Calculated values of minimum direct gaps follow for 6 crystals that contain germanium. Method: AK13. Program: VASP. Before these calculations, each structure was relaxed using r2SCAN. Mean atomic mass is not a calculated result. It follows from the formula.

\begin{tabular}{lrr}
\hline
crystal & mean atomic mass (u) & minimum direct gap (eV) \\
\hline
SiGe3O8 (Pmmm) & 31.2 & 3.3 \\
TiGe3O8 (Pmmm) & 32.8 & 1.9 \\
Si7Ge (Pmm2) & 33.7 & 1.7 \\
Ge3SnO8 (Pmmm) & 38.7 & 2.1 \\
SiGe (zinc blende) & 50.4 & 2.5 \\
MgGeAsP (I2\_12\_12\_1) & 50.7 & 2.3 \\
\hline
\end{tabular}

In this set, the minimum direct gap does not follow the mean atomic mass in any clear way. Of the crystals listed, SiGe3O8 has the largest minimum direct gap (3.3 eV). The smallest belongs to Si7Ge (1.7 eV).